For 12 crystals of space group I-42m, the density, volume per atom, minimum direct gap and effective electron mass were calculated with PBEsol in GPAW and are given in the table.

```json
[
  {"crystal": "SrTiAl2O6", "density (g/cm³)": 4.8, "volume per atom (Å³)": 9.9, "minimum direct gap (eV)": 1.676, "electron mass (mₑ)": 1.320},
  {"crystal": "SrHfAl2O6", "density (g/cm³)": 6.8, "volume per atom (Å³)": 10.1, "minimum direct gap (eV)": 3.175, "electron mass (mₑ)": 1.166},
  {"crystal": "SrZrAl2O6", "density (g/cm³)": 5.4, "volume per atom (Å³)": 10.2, "minimum direct gap (eV)": 2.850, "electron mass (mₑ)": 1.325},
  {"crystal": "BaAl2SnO6", "density (g/cm³)": 6.1, "volume per atom (Å³)": 11.0, "minimum direct gap (eV)": 0.873, "electron mass (mₑ)": 0.247},
  {"crystal": "Hf3SnO8", "density (g/cm³)": 9.7, "volume per atom (Å³)": 11.1, "minimum direct gap (eV)": 3.835, "electron mass (mₑ)": 0.657},
  {"crystal": "LaYSc2O6", "density (g/cm³)": 5.5, "volume per atom (Å³)": 12.5, "minimum direct gap (eV)": 3.257, "electron mass (mₑ)": 0.985},
  {"crystal": "RbLaSn2O6", "density (g/cm³)": 6.9, "volume per atom (Å³)": 13.4, "minimum direct gap (eV)": 1.578, "electron mass (mₑ)": 0.324},
  {"crystal": "Li4TiS4", "density (g/cm³)": 1.9, "volume per atom (Å³)": 20.2, "minimum direct gap (eV)": 2.777, "electron mass (mₑ)": 1.031},
  {"crystal": "Na2CdSnS4", "density (g/cm³)": 3.9, "volume per atom (Å³)": 21.7, "minimum direct gap (eV)": 2.035, "electron mass (mₑ)": 0.246},
  {"crystal": "KAg2PS4", "density (g/cm³)": 3.9, "volume per atom (Å³)": 21.9, "minimum direct gap (eV)": 1.647, "electron mass (mₑ)": 0.228},
  {"crystal": "ZrZnCu2Se4", "density (g/cm³)": 5.5, "volume per atom (Å³)": 22.6, "minimum direct gap (eV)": 0.776, "electron mass (mₑ)": 0.596},
  {"crystal": "GaCd2AgS4", "density (g/cm³)": 4.8, "volume per atom (Å³)": 22.9, "minimum direct gap (eV)": 0.845, "electron mass (mₑ)": 0.117}
]
```

The largest effective electron mass in the table is found for SrZrAl2O6 (1.325 mₑ), the smallest for GaCd2AgS4 (0.117 mₑ). Where the volume per atom is larger, the effective electron mass is usually smaller.

Li4TiS4 does not follow this tendency. Compared with BaAl2SnO6, it has the larger volume per atom (20.2 Å³ against 11.0 Å³), but the larger effective electron mass (1.031 mₑ against 0.247 mₑ). Crystals that contain strontium, 3 in number, have a mean effective electron mass of 1.270 mₑ. For the others the mean is 0.492 mₑ.